# Computed maximum atomic spin moment and volume per atom of selected crystals that contain vanadium

Using PBE+U as implemented in VASP 6.6.1, the maximum atomic spin moment and volume per atom of 11 crystals that contain vanadium were calculated. The results are shown below. The column for mean atomic mass needs no calculation, since it follows from the chemical formula.

| crystal | mean atomic mass (u) | max. spin moment of an atom (μB) | volume per atom (Å³) |
|---|---|---|---|
| Sr5V2BiO10 (Cm) | 50.5 | 1.8 | 15.08 |
| RbCa2V3O10 (P4/mmm) | 29.9 | 0.0 | 12.85 |
| RbVFeF7 (Cmcm) | 32.5 | 3.8 | 14.20 |
| V2InSbO6 (P1) | 43.4 | 2.6 | 12.29 |
| YV3CuO8 (P3m1) | 33.3 | 1.1 | 11.84 |
| SrLiVF6 (P-31c) | 28.8 | 1.9 | 14.28 |
| SrVSiO5 (C2/c) | 30.8 | 1.0 | 12.39 |
| Na2VNiF7 (Imma) | 26.2 | 1.9 | 13.17 |
| VCrNi2O6 (P2_1/m) | 31.6 | 2.9 | 9.81 |
| VZn2P2O9 (I4cm) | 27.7 | 1.1 | 13.47 |
| CsVInO4 (Imm2) | 51.8 | 0.9 | 21.79 |

In this table, the volume per atom and the maximum atomic spin moment show no clear relation to each other. Among the 3 crystals that contain fluorine, the maximum atomic spin moment averages 2.5 μB, while the others average 1.4 μB. At 3.8 μB, the maximum atomic spin moment of RbVFeF7 is the largest listed here. The smallest value, 0.0 μB, is that of RbCa2V3O10.